We calculated the formation energy, net spin moment per atom and band gap on the k-point mesh of 12 crystals that contain manganese with PBE+U, using VASP, and collect the values below. Gaps under 0.1 eV are given as zero. The mean atomic mass column is computed from the chemical formula alone.

| crystal | structure | mean atomic mass (u) | formation energy (eV/atom) | net moment per atom (μB) | gap on the k-point mesh (eV) |
|---|---|---|---|---|---|
| MnAl4O7 | C2/c | 22.9 | −3.20 | 0.0 | 3.2 |
| La2VMnO6 | P2_1/c | 48.0 | −3.16 | 0.6 | 1.2 |
| Sr2Mn2Ni5F18 | P-1 | 34.1 | −2.88 | 0.1 | 4.0 |
| Lu2MnPtO6 | P2_1/c | 69.6 | −2.75 | 0.0 | 1.6 |
| Mg6MnZnO8 | P4/mmm | 24.6 | −2.74 | 0.3 | 0.9 |
| Li2MnCdF7 | Imma | 28.6 | −2.73 | 0.4 | 1.3 |
| NbMnGaO5 | C2/c | 37.2 | −2.48 | 0.0 | 2.4 |
| MnGa4O7 | Cmcm | 37.2 | −2.21 | 0.4 | 1.2 |
| MnTlBO3 | P6_3/mmc | 53.0 | −2.00 | 0.0 | 2.4 |
| K2Mn4O7 | P-31m | 31.5 | −1.93 | 1.2 | 0.0 |
| Mn2Au2OF6 | Fd-3m | 57.6 | −1.88 | 0.7 | 0.0 |
| Li5MnAg3O6 | Cc | 33.9 | −1.52 | 0.2 | 0.5 |

The table shows a tendency for the band gap on the k-point mesh to drop as the net spin moment per atom rises. An exception appears between La2VMnO6 (net spin moment per atom 0.6 μB, band gap on the k-point mesh 1.2 eV) and Li5MnAg3O6 (net spin moment per atom 0.2 μB, band gap on the k-point mesh 0.5 eV). The net spin moment per atom is larger for La2VMnO6, but its band gap on the k-point mesh is larger.